For 14 point defects in crystals that contain arsenic, the table gives the change in volume per atom and distance to the site's neighbours that SIESTA 5.4.2 yields at the LDA level.

```
crystal        crystal structure                                                             defect  change in volume (%)  mean distance to neighbours (Å)
CdAs2                     I4_122                                         Cu-doped, cell of 24 atoms                -3.180                            2.438
GaTlAsP                     Pmm2                  12.5% C, −0.75% biaxial strain in the (001) plane                -1.730                            2.140
Al2GaInSb2As2                 Pm                     25% S, +1.2% biaxial strain in the (001) plane                -1.221                            2.599
Al5GaAs2P4                  P3m1                                                             20% Zn                -0.923                            2.410
Al3SbAsP                    P3m1                                                           16.7% Si                -0.330                            2.463
AlGa2In3As6                P-4m2                                         Si-doped, cell of 24 atoms                -0.312                            2.481
AlNi2As                   Pmn2_1                  12.5% Zn, −0.8% biaxial strain in the (001) plane                -0.296                            2.531
Na2MgZnAs2                 P-4m2  Al-doped, −2% biaxial strain in the (001) plane, cell of 24 atoms                 0.898                            2.772
AlIn2SbAs2                  P3m1                                         Hg-doped, cell of 24 atoms                 0.987                            2.710
InAs                 zinc blende                                         Sb-doped, cell of 32 atoms                 1.443                            2.767
Al3InAs4                   P-43m                                         Sn-doped, cell of 32 atoms                 1.663                            2.619
Ga3In4AsP6                    Cm                                                           12.5% Pb                 1.728                            2.675
SrAgAs                  P6_3/mmc                                                             25% Cd                 1.770                            2.609
Ga5As4P                      R3m                                                             25% Bi                 7.484                            2.634
```

At 7.484 %, the change in volume per atom of Ga5As4P with 25% Bi exceeds that of every other crystal here, and at -3.180 %, the change in volume per atom of Cu-doped CdAs2 falls below all the rest. A larger change in volume per atom tends to go with a larger distance to the site's neighbours in this set.

An exception is SrAgAs with 25% Cd, whose change in volume per atom of 1.770 % is larger than that of Al-doped Na2MgZnAs2 (0.898 %), while its distance to the site's neighbours, 2.609 Å, is smaller than that of Al-doped Na2MgZnAs2, 2.772 Å. The comparison of Ga5As4P with 25% Bi with Sb-doped InAs gives a further exception. With 7.484 % against 1.443 %, Ga5As4P with 25% Bi has the larger change in volume per atom, while its distance to the site's neighbours of 2.634 Å is smaller than the 2.767 Å of Sb-doped InAs.